### Point defects in crystals that contain arsenic: defect formation energy and maximum shift of a host atom

Below are 12 point defects in crystals that contain arsenic. For each, the defect formation energy and maximum shift of a host atom are given. The values come from PET-OMat-S calculations in UPET.

| crystal | crystal structure | defect | defect formation energy (eV) | max. shift of a host atom (Å) |
|---|---|---|---|---|
| LuAsO4 | I4_1/amd | Lu vacancy, cell of 47 atoms | 15.865 | 0.18 |
| In3AsP2 | Imm2 | In vacancy (next to 2 As and 2 P), cell of 29 atoms | 3.544 | 0.48 |
| Al4SbAsP2 | P-42m | Al vacancy, cell of 31 atoms | 3.349 | 0.94 |
| In6As5P | Cm | In vacancy (site 6 of 6), cell of 23 atoms | 3.340 | 0.20 |
| Al8Sb3AsP4 | R3m | Al-on-P antisite (site 2 of 2), cell of 32 atoms | 3.261 | 0.19 |
| Ga4As3P | P-43m | P vacancy, cell of 31 atoms | 3.146 | 0.13 |
| AlIn3As3P | P3m1 | In vacancy (site 1 of 3), cell of 31 atoms | 3.044 | 0.25 |
| Ga2SbAs | P3m1 | Ga-on-As antisite, cell of 36 atoms | 1.322 | 0.05 |
| NaZnAs | P4/nmm | Zn vacancy, +2.25% biaxial strain in the (001) plane, cell of 23 atoms | 1.253 | 0.10 |
| Ca2Al3As3 | P4mm | Ca vacancy (next to 8 Al and 4 As), cell of 31 atoms | 1.107 | 0.37 |
| ScAs | rock salt | Cu interstitial, cell of 33 atoms | 0.838 | 0.22 |
| Na2MnCoAs2 | P-4m2 | Mn vacancy, cell of 23 atoms | 0.521 | 0.26 |

The maximum shift of a host atom does not predict the defect formation energy here. No clear tendency is visible. Crystals that contain aluminium: 4 entries, mean maximum shift of a host atom 0.44 Å. All others: mean maximum shift of a host atom 0.20 Å. Of all entries, the Al vacancy in Al4SbAsP2 has the largest maximum shift of a host atom: 0.94 Å. At the other end is the Ga-on-As antisite in Ga2SbAs, with 0.05 Å.

Defect energies here are for neutral defects. Atoms are exchanged with the pure elements.